The following table collects the calculated maximum zone-centre phonon frequencies without LO shift of 9 crystals of two elements. The calculations were carried out in Quantum ESPRESSO at the PBE level. Unlike the other columns, the mean atomic mass is obtained from the formula and not from calculation.

| crystal | structure | max. phonon at Γ, no LO shift (cm⁻¹) | mean atomic mass (u) |
|---|---|---|---|
| LiCl | NiAs type | 435 | 21 |
| ZrO2 | Pca2_1 | 698 | 41 |
| InF3 | ReO3 type | 490 | 43 |
| SiGe | P2_1/m | 474 | 50 |
| SiSn | C2/c | 459 | 73 |
| TiMo2 | I4/mmm | 259 | 80 |
| LaBr3 | P6_3/m | 148 | 95 |
| ZnTe | wurtzite | 171 | 96 |
| PdBi | NiAs type | 171 | 158 |

With respect to the maximum zone-centre phonon frequency without LO shift, the extremes are ZrO2 at 698 cm⁻¹ and LaBr3 at 148 cm⁻¹. Crystals with a higher mean atomic mass tend to have a lower maximum zone-centre phonon frequency without LO shift. Of InF3 and LiCl, it is InF3 that has the higher mean atomic mass (43 u, against 21 u for LiCl). Its maximum zone-centre phonon frequency without LO shift, however, is higher: 490 cm⁻¹ against 435 cm⁻¹.